The table lists density of states near the Fermi level, density, formation energy and volume per atom for 13 crystals that contain titanium, calculated with PBEsol in VASP.

```
crystal       structure  DOS within 0.2 eV of the Fermi level (states/eV per atom)  density (g/cm³)  formation energy (eV/atom)  volume per atom (Å³)
TiSi           P6_3/mmc                                                       0.27              3.1                     -0.0601                 20.04
HfTi3              Imm2                                                       1.06              7.5                      0.0339                 17.93
ZrTiGe           I4/mmm                                                       0.63              6.6                     -0.5348                 17.83
HfTiS4             R-3m                                                       0.41              5.8                     -1.1767                 16.90
TiV            I4_1/amd                                                       1.96              5.6                      0.1163                 14.56
TiIrRu2          P4/mmm                                                       1.11             13.0                     -0.1245                 14.11
Ti2Ta2Nb2C3        C2/m                                                       0.47              9.3                     -0.6310                 13.41
TiFe3        Cu3Au type                                                       1.38              7.8                     -0.1043                 11.46
TiAl3N4              Pm                                                       0.33              3.5                     -1.3752                 10.91
Ti2GeO3           P-6m2                                                       0.66              5.5                     -2.1711                 10.90
TiTa2C3           P-3m1                                                       0.31             11.6                     -0.7895                 10.64
TiNb2CN2          P-3m1                                                       0.42              7.4                     -1.2756                 10.30
TiFeO3              R-3                                                       0.40              5.0                     -2.3049                 10.12
```

The formation energy is highest for TiV, at 0.1163 eV/atom, and lowest for TiFeO3, at -2.3049 eV/atom. In most cases, the volume per atom increases as the formation energy does. An exception: the formation energy of TiFe3 is higher than that of HfTiS4 (-0.1043 eV/atom against -1.1767 eV/atom), whereas its volume per atom is smaller (11.46 Å³ against 16.90 Å³).